This data set lists the degree of spin polarisation near the Fermi level, net spin moment per atom and density of states near the Fermi level of 11 crystals that contain titanium. All values were calculated with PBEsol in VASP 6.6.1.

| crystal | degree of spin polarisation (%) | net moment per atom (μB) | DOS within 0.2 eV of the Fermi level (states/eV per atom) |
|---|---|---|---|
| Ba2TiReO6 (Fm-3m) | 11 | 0.0 | 0.448 |
| TiTe (rock salt) | 27 | 0.3 | 1.547 |
| TiVCu3Pb3 (P4mm) | 39 | 0.3 | 0.806 |
| Ti2VMn4W (R-3m) | 16 | 0.0 | 0.612 |
| La2TiCoO6 (Fm-3m) | 99 | 0.1 | 0.218 |
| TiBO3 (R-3c) | 100 | 0.2 | 0.631 |
| Ti2MnCN2 (P3m1) | 3 | 0.3 | 0.541 |
| HfTiCrN3 (Imm2) | 19 | 0.3 | 0.352 |
| Ti3Ta3C4 (P3m1) | 3 | 0.0 | 0.630 |
| Li3Ti2Ir3B (R3m) | 3 | 0.0 | 0.647 |
| TiSnH6 (Fm-3m) | 90 | 0.2 | 0.848 |

Across these entries, density of states near the Fermi level does not follow net spin moment per atom in any obvious way. The mean density of states near the Fermi level is 0.432 states/eV per atom for the 3 crystals that contain oxygen and 0.748 states/eV per atom for those that do not.